Lattice parameter a, lattice parameter b and formation energy of crystals of space group Pm that contain carbon

For 9 crystals of space group Pm that contain carbon we calculated the lattice parameter a, lattice parameter b and formation energy with AM05, running SIESTA, and the results are summarised below. The mean atomic mass is not a calculated result but follows from the formula.

\begin{tabular}{lrrrr}
\hline
crystal & a (Å) & b (Å) & formation energy (eV/atom) & mean atomic mass (u) \\
\hline
TiNb5W2C4 & 4.847 & 3.054 & -0.5019 & 77.3 \\
V2W3C2N3 & 4.892 & 2.755 & -0.7807 & 71.9 \\
Ta2W3C2N3 & 5.035 & 2.834 & -0.7826 & 97.9 \\
Nb2W3C2N3 & 5.043 & 2.830 & -0.7789 & 80.3 \\
Ta2NbV2CrC4 & 5.213 & 3.015 & -0.4863 & 65.7 \\
TiTa2NbV2C4 & 5.287 & 3.054 & -0.6382 & 65.3 \\
HfTa2NbV2C4 & 5.358 & 3.091 & -0.6160 & 78.3 \\
Ge5Sn2C & 6.952 & 4.070 & 0.5415 & 76.6 \\
SiGe10Sn4C & 7.082 & 4.068 & 0.2505 & 77.6 \\
\hline
\end{tabular}

Crystals with a larger lattice parameter a tend to have a larger lattice parameter b as well. Compare Nb2W3C2N3 and TiNb5W2C4: 5.043 Å against 4.847 Å for the lattice parameter a, but 2.830 Å against 3.054 Å for the lattice parameter b, so the lattice parameter b of Nb2W3C2N3 is smaller despite its larger lattice parameter a. The lattice parameter a along V2W3C2N3 4.892 Å, Nb2W3C2N3 5.043 Å, Ta2W3C2N3 5.035 Å, in which only one element changes down its group, follows no single direction. SiGe10Sn4C has the largest lattice parameter a in the table (7.082 Å), and TiNb5W2C4 the smallest lattice parameter a (4.847 Å). Splitting the table, the 4 crystals that contain tungsten give a mean lattice parameter a of 4.954 Å, the remainder 5.978 Å.

Bear in mind that some of these crystals exist only on paper, and calculations of this kind do not tell us which can be made.